For 8 crystals of space group P4/mmm, we calculated the volume per atom, formation energy and maximum atomic spin moment with PBE+U, using VASP. The results are collected in the table that follows.

```
crystal,volume per atom (Å³),formation energy (eV/atom),max. spin moment of an atom (μB)
K2CaNiF6,15.7,-3.18,1.84
Cs2MnZnF6,16.4,-2.88,4.67
CsBa2V3O10,14.5,-2.63,0.00
KMnAgF4,16.4,-2.44,4.65
Rb2VWO6,13.1,-2.16,1.33
Eu2MnGa8,20.4,-0.26,6.67
Eu2Al2Ga6Os,20.2,-0.23,6.67
SrEu2C18,12.9,1.67,6.68
```

The highest formation energy belongs to SrEu2C18 (1.67 eV/atom), while K2CaNiF6 has the lowest (-3.18 eV/atom). There is a general tendency in the table for a higher formation energy to go along with a larger maximum atomic spin moment.

The tendency does not hold everywhere. Compared with Cs2MnZnF6, Rb2VWO6 has a higher formation energy (-2.16 eV/atom against -2.88 eV/atom) but a smaller maximum atomic spin moment (1.33 μB against 4.67 μB). If we separate the 3 crystals that contain europium from the rest, the mean formation energy comes to 0.39 eV/atom for that group and -2.66 eV/atom for the others.